# Calculated mean nearest-neighbour distance, band gap and density of crystals that contain indium

Below are the mean nearest-neighbour distance, band gap and density of 11 crystals that contain indium. These were computed, not measured. We used MS0 as run in VASP 6.6.1. The mean atomic mass came from the formula alone, not from the calculations.

<table>
<tr><th>crystal</th><th>mean nearest-neighbour distance (Å)</th><th>band gap (eV)</th><th>mean atomic mass (u)</th><th>density (g/cm³)</th></tr>
<tr><td>Ga2In2AsP3 (R3m)</td><td>2.427</td><td>0.86</td><td>67.1</td><td>4.7</td></tr>
<tr><td>Ba2InBiO6 (P4/mmm)</td><td>2.284</td><td>0.00</td><td>69.4</td><td>7.5</td></tr>
<tr><td>Ba2InBiO6 (Fm-3m)</td><td>2.290</td><td>0.00</td><td>69.4</td><td>7.5</td></tr>
<tr><td>Al2InSb2P (P3m1)</td><td>2.603</td><td>0.26</td><td>73.9</td><td>4.4</td></tr>
<tr><td>Al2InSb2As (P3m1)</td><td>2.640</td><td>0.23</td><td>81.2</td><td>4.6</td></tr>
<tr><td>TiInAu (half-Heusler)</td><td>2.710</td><td>0.54</td><td>119.9</td><td>9.7</td></tr>
<tr><td>InNiAu2 (P4/mmm)</td><td>2.822</td><td>0.00</td><td>141.9</td><td>14.8</td></tr>
<tr><td>InAu2Pd (P4/mmm)</td><td>2.859</td><td>0.00</td><td>153.8</td><td>15.1</td></tr>
<tr><td>InAu (NiAs type)</td><td>2.772</td><td>0.00</td><td>155.9</td><td>11.9</td></tr>
<tr><td>InAu2Sn (P-6m2)</td><td>2.793</td><td>0.00</td><td>156.9</td><td>12.0</td></tr>
<tr><td>HfInAu (half-Heusler)</td><td>2.762</td><td>0.53</td><td>163.4</td><td>12.5</td></tr>
</table>

Of all the crystals, InAu2Pd reached the largest mean nearest-neighbour distance: 2.859 Å. Ba2InBiO6 (P4/mmm) had the smallest mean nearest-neighbour distance: 2.284 Å. A larger mean nearest-neighbour distance generally went with a higher mean atomic mass. This was a tendency, not a strict rule. InNiAu2 went against this. Its mean nearest-neighbour distance was larger than that of HfInAu (2.822 Å against 2.762 Å). Yet its mean atomic mass was lower: 141.9 u against 163.4 u.